The values in the following table are maximum gap near the Fermi level, change in volume per atom and distance to the site's neighbours for 9 point defects in crystals that contain oxygen, all computed with r2SCAN+D3(BJ) in VASP.

```
crystal	crystal structure	defect	max. gap near the Fermi level (eV)	change in volume (%)	mean distance to neighbours (Å)
ScHO2	Cmc2_1	25% N	2.6	7.78	1.027
SiO2	I4/mcm	Ge-doped, cell of 24 atoms	5.0	1.07	1.780
ZnCdH4O4	P2/m	Al-doped, cell of 40 atoms	2.5	0.74	1.925
SiGe3O8	C2/m	16.7% Ga	3.3	1.28	1.944
Mg3ZnO4	R-3m	16.7% Al	3.2	0.60	1.951
NiO2	CdI2 type	Pt-doped, cell of 27 atoms	1.0	2.75	1.986
PbO	P4/nmm	6.25% Ag	0.7	-0.25	2.122
AgNO2	Imm2	Au-doped, cell of 32 atoms	1.2	1.66	2.267
Mg2H2O3	P-3m1	P-doped, cell of 28 atoms	1.7	11.31	2.359
```

In most pairs of crystals, the one with the larger maximum gap near the Fermi level has the smaller distance to the site's neighbours. The tendency does not hold for SiGe3O8 with 16.7% Ga and ScHO2 with 25% N. Although SiGe3O8 with 16.7% Ga has the larger maximum gap near the Fermi level, 3.3 eV compared with 2.6 eV, its distance to the site's neighbours of 1.944 Å is larger than the 1.027 Å of ScHO2 with 25% N.